Calculated volume per atom, bulk modulus, density and shear modulus across crystals that contain nickel

The table below lists the volume per atom, bulk modulus, density and shear modulus of 11 crystals that contain nickel, all calculated with PET-OMat-S in UPET 0.3.1.

```
crystal               volume per atom (Å³)  bulk modulus (GPa)  density (g/cm³)  shear modulus (GPa)
NiIr (Pmmn)                          12.79                 262            16.29               127.34
Ta8CoNi3 (P422)                      15.60                 206            14.93                71.72
Nb2NiPt (Pmm2)                       15.63                 205            11.68                66.44
MnFe2CoNi6Pd6 (I4mm)                 12.89                 126             9.79                73.62
NiAg2Sn (Pm)                         17.28                  83             9.45                19.86
In2Ni4CuAg (Pm)                      14.11                 131             9.35                41.82
Al4Ni2IrRu (Pmm2)                    12.89                 183             8.35                69.41
Zr2InCoNi (Cmmm)                     17.22                 128             8.00                54.44
AlIn5Ni2 (P2/m)                      20.94                  50             7.12                11.49
Ni8Si5Ge3 (Pm)                       12.69                 152             6.77                57.61
Ni3RuSi8 (C2/m)                      13.78                 158             5.04                41.06
```

There is a general tendency for the bulk modulus to be higher in crystals whose shear modulus is higher. Exceptions exist. Take MnFe2CoNi6Pd6: its shear modulus, 73.62 GPa, is higher than that of Ni3RuSi8, 41.06 GPa. Yet its bulk modulus, 126 GPa, is lower than that of Ni3RuSi8, 158 GPa.